### Calculated layer spacing, maximum atomic spin moment and mean nearest-neighbour distance of sheets that contain selenium

For 8 sheets that contain selenium, layer spacing, maximum atomic spin moment and mean nearest-neighbour distance were computed at the rev-vdW-DF2 level using VASP and are summarized in the table.

```
crystal                       form  layer spacing (Å)  max. spin moment of an atom (μB)  mean nearest-neighbour distance (Å)
Cr2TeSe2   turned 180°, Te over Se              9.923                               3.0                                2.579
VTeSe                     3 layers              6.627                               0.9                                2.563
HfVSe4                    2 layers              6.103                               1.2                                2.557
TiMnSe3                   2 layers              9.274                               3.9                                2.536
MnGeP2Se6                 2 layers              6.718                               4.2                                2.335
CrAgP2Se6                 2 layers              6.688                               2.9                                2.326
VAgP2Se6                  2 layers              6.660                               1.8                                2.316
CrPSe4                    2 layers              6.338                               2.8                                2.290
```

- Among the listed crystals, maximum atomic spin moment is largest for MnGeP2Se6 (4.2 μB) and smallest for VTeSe (0.9 μB).
- Crystals with a larger layer spacing tend to have a larger maximum atomic spin moment.
- Compared with MnGeP2Se6, Cr2TeSe2 has a larger layer spacing (9.923 Å against 6.718 Å), while its maximum atomic spin moment is smaller (3.0 μB against 4.2 μB).
- VTeSe and CrAgP2Se6 have nearly equal layer spacing (6.627 Å and 6.688 Å) but clearly different maximum atomic spin moment (0.9 μB and 2.9 μB).
- The 3 crystals that contain vanadium have a mean maximum atomic spin moment of 1.3 μB, against 3.4 μB for the remainder.